Lattice parameter c, density of states near the Fermi level, mean nearest-neighbour distance and c-axis phonon-limited resistivity at 300 K for a set of crystals of space group R3m that contain carbon

This table contains 13 crystals of space group R3m that contain carbon. Their lattice parameter c, density of states near the Fermi level, mean nearest-neighbour distance and c-axis phonon-limited resistivity at 300 K were computed with r2SCAN in the unnamed code.

| crystal | c (Å) | DOS within 0.2 eV of the Fermi level (states/eV per atom) | mean nearest-neighbour distance (Å) | c-axis phonon-limited resistivity at 300 K (μΩ cm) |
|---|---|---|---|---|
| ZrTiCN | 15.476 | 0.3 | 2.21 | 14.81 |
| TiTaC2 | 16.486 | 0.3 | 2.05 | 18.45 |
| TaWC | 14.753 | 0.5 | 2.14 | 22.82 |
| HfTaCN | 15.675 | 0.3 | 2.23 | 35.74 |
| V2GeC | 18.391 | 0.6 | 2.17 | 41.76 |
| GaMo2C | 19.911 | 0.5 | 2.27 | 42.77 |
| ZrHfC | 15.945 | 0.5 | 2.27 | 47.26 |
| HfTiC | 15.023 | 0.6 | 2.17 | 52.62 |
| Ta2AlC | 21.009 | 0.3 | 2.34 | 58.39 |
| Ta2GaC | 20.554 | 0.3 | 2.33 | 64.32 |
| Nb2AlC | 21.045 | 0.4 | 2.35 | 65.85 |
| V2AlC | 19.742 | 0.5 | 2.19 | 68.35 |
| Hf2InC | 22.335 | 0.2 | 2.48 | 87.77 |

With 87.77 μΩ cm, the c-axis phonon-limited resistivity at 300 K of Hf2InC is the highest in the table. That of ZrTiCN, 14.81 μΩ cm, is the lowest. Crystals with a larger lattice parameter c tend to have a higher c-axis phonon-limited resistivity at 300 K as well. The tendency is not followed by TiTaC2 and HfTiC. Although the lattice parameter c of TiTaC2 is larger (16.486 Å against 15.023 Å), its c-axis phonon-limited resistivity at 300 K is lower than that of HfTiC (18.45 μΩ cm against 52.62 μΩ cm).